# Crystals of four elements and their calculated mean nearest-neighbour distance, density and formation energy

The table below lists the mean nearest-neighbour distance, density and formation energy of 17 crystals of four elements, as calculated with vdW-DF-C09 in SIESTA 5.4.2. No calculation is needed for the mean atomic mass, since it follows from the formula alone.

```
crystal      structure  mean nearest-neighbour distance (Å)  density (g/cm³)  formation energy (eV/atom)  mean atomic mass (u)
Sr2MgWO6          I4/m                                 2.07              6.4                     −3.1196                 47.94
Hf2TeSe2S           Cm                                 2.63              7.5                     −1.3727                112.43
HfTiPb2O6         P4mm                                 2.09              9.2                     −2.7151                 73.68
SiGePb2O8         C2/m                                 1.90              7.7                     −1.5442                 53.59
TiSn2Se2S4        C2/m                                 2.55              4.7                     −0.7626                 63.50
CdGeTeSe         P-6m2                                 2.73              4.8                     −0.0873                 97.90
In2CuAg4Au        Pmm2                                 2.86             10.9                     −0.0413                115.20
Zr2TeSe2S           Cm                                 2.65              5.5                     −1.4128                 83.34
HfWTe2Se2        P-6m2                                 2.73              9.1                     −0.4966                129.25
Ge2Sn2Pb3C3       P3m1                                 2.41              7.7                      0.9817                104.03
Mg4Zn2Te3S3         Cm                                 2.47              3.7                     −0.9674                 58.91
In2CuAg4Pd        Pmm2                                 2.81             10.1                     −0.0880                103.89
BiSbTe2Se          R3m                                 3.04              7.0                     −0.2608                132.98
Ca2TiGeN4          I-4                                 2.03              3.9                     −1.3814                 32.09
TaNb2AsO10          Pm                                 1.85              5.3                     −2.3422                 42.98
Al2GaInO6           Cm                                 1.87              5.1                     −2.4904                 33.45
YBi2SbS6            Cm                                 2.70              5.5                     −0.9706                 82.10
```

As a broad tendency, the crystals with a larger mean nearest-neighbour distance are also the ones with a higher formation energy, though not in every case. The tendency does not hold for HfWTe2Se2 and Ge2Sn2Pb3C3. Here the crystal with the larger mean nearest-neighbour distance is HfWTe2Se2 (2.73 Å against 2.41 Å), but the formation energy of HfWTe2Se2 (−0.4966 eV/atom) is lower than that of Ge2Sn2Pb3C3 (0.9817 eV/atom). Among all entries, Ge2Sn2Pb3C3 shows the highest formation energy and Sr2MgWO6 the lowest formation energy, with values of 0.9817 eV/atom and −3.1196 eV/atom respectively. Averaged over the 5 crystals that contain oxygen, the formation energy is −2.4423 eV/atom. For the rest of the table the mean is −0.5716 eV/atom. It should be kept in mind that these results do not show whether the crystals can all be made, as some are purely theoretical.